**Electron affinity and band gap of films with (110) faces**

Calculations with WC in GPAW 26.7.0 were carried out for 6 films with (110) faces, and the resulting electron affinity and band gap are collected in the table. Prior to these calculations, the geometries were relaxed using another method, HSE06.

| crystal | crystal structure | film | electron affinity (eV) | band gap (eV) |
|---|---|---|---|---|
| SrGeF6(110) | Fm-3m | 8.9 Å | 3.1 | 4.35 |
| AlInP2(110) | I-42d | 8.0 Å | 4.0 | 1.49 |
| Ga2GeTe(110) | I-42d | 4.2 Å | 3.8 | 1.19 |
| GaAlAs2(110) | I-42d | 14.0 Å | 4.4 | 0.77 |
| SiN2(110) | Pa-3 | 4.7 Å | 4.9 | 0.21 |
| ZnBeTe2(110) | I-42d | 4.1 Å | 2.9 | 2.75 |

A larger band gap mostly goes together with a smaller electron affinity in this table. An exception is found for SrGeF6(110) and ZnBeTe2(110): SrGeF6(110) has the larger band gap of the two (4.35 eV against 2.75 eV), yet its electron affinity is larger (3.1 eV against 2.9 eV). Of all entries, SrGeF6(110) has the largest band gap, at 4.35 eV, while SiN2(110) has the smallest band gap, at 0.21 eV.